**Results for crystals of three elements: density and minimum direct gap**

The table below lists the density and minimum direct gap of 14 crystals of three elements, calculated with PBE+D3(BJ) in VASP 6.6.1. The mean atomic mass requires no calculation, since it is determined by the formula alone.

```
crystal,density (g/cm³),mean atomic mass (u),minimum direct gap (eV)
B2AsN (Cmm2),3.344,27.64,0.339
ZrSn3S8 (P2/m),4.335,58.65,0.932
MgSn5O6 (P4mm),5.698,59.49,1.549
Mo2SeS3 (Imm2),5.678,61.18,1.228
HfCdCl6 (R3),3.903,62.95,3.726
SbI3Cl8 (P-1),3.426,65.51,0.979
Ga4As3P (P-43m),4.999,66.83,0.737
AuHO (Aem2),9.438,71.33,0.446
MgHgS2 (P3m1),4.990,72.25,0.847
In2SeS (P2_1/m),5.751,85.17,1.209
Sn3Se5S (P3m1),5.765,87.01,0.789
BiTeF (P6_3mc),7.373,118.53,1.382
InAgI4 (P2/m),5.829,121.71,0.862
Au2BrCl (I4_1md),8.055,127.32,1.617
```

The values in the table reveal no clear connection between mean atomic mass and minimum direct gap.